## Calculated maximum atomic spin moment and maximum gap near the Fermi level of point defects in crystals that contain caesium

Below are 14 point defects in crystals that contain caesium with their maximum atomic spin moment and maximum gap near the Fermi level. Every value comes from an HSE06@PBE calculation in GPAW. Before these calculations, all structures were relaxed with a different method, r2SCAN.

```
crystal     crystal structure                                      defect  max. spin moment of an atom (μB)  max. gap near the Fermi level (eV)
CsSrCl3                  Cmcm  Cl vacancy (5-fold site), cell of 29 atoms                             0.030                               4.762
Cs2NaYF6                Fm-3m                                     8.33% S                             0.446                               3.771
CsMgF3       cubic perovskite                                    12.5% In                             0.335                               4.475
Cs2IF                  P4/mbm                  Se-doped, cell of 32 atoms                             0.330                               2.188
CsO                      Immm                   N-doped, cell of 32 atoms                             0.238                               2.008
Cs3AlF6                 Fm-3m                Al vacancy, cell of 39 atoms                             0.302                               5.964
Cs2PtBr6                Fm-3m                Br vacancy, cell of 35 atoms                             0.420                               1.511
CsCdBr3              P6_3/mmc                  In-doped, cell of 30 atoms                             0.232                               2.135
CsKHCl                   P4mm                 H vacancy, cell of 31 atoms                             0.012                               2.509
CsClO3                    R3m                   S-doped, cell of 35 atoms                             0.234                               3.350
Cs2PtC2                 P-3m1                 C vacancy, cell of 29 atoms                             0.338                               1.468
Cs2SnSe3                 C2/m                                    8.33% Sr                             0.127                               1.657
Cs4AgAu3O4               Fmm2                  Pb-doped, cell of 36 atoms                             0.142                               1.692
CsCaH3       cubic perovskite                 H vacancy, cell of 39 atoms                             0.029                               2.965
```

Of all entries, the Al vacancy in Cs3AlF6 shows the largest maximum gap near the Fermi level and the C vacancy in Cs2PtC2 the smallest maximum gap near the Fermi level. For these crystals, the maximum atomic spin moment and the maximum gap near the Fermi level appear unrelated. A mean maximum gap near the Fermi level of 4.099 eV holds for the 4 crystals that contain fluorine, against 2.406 eV for the rest.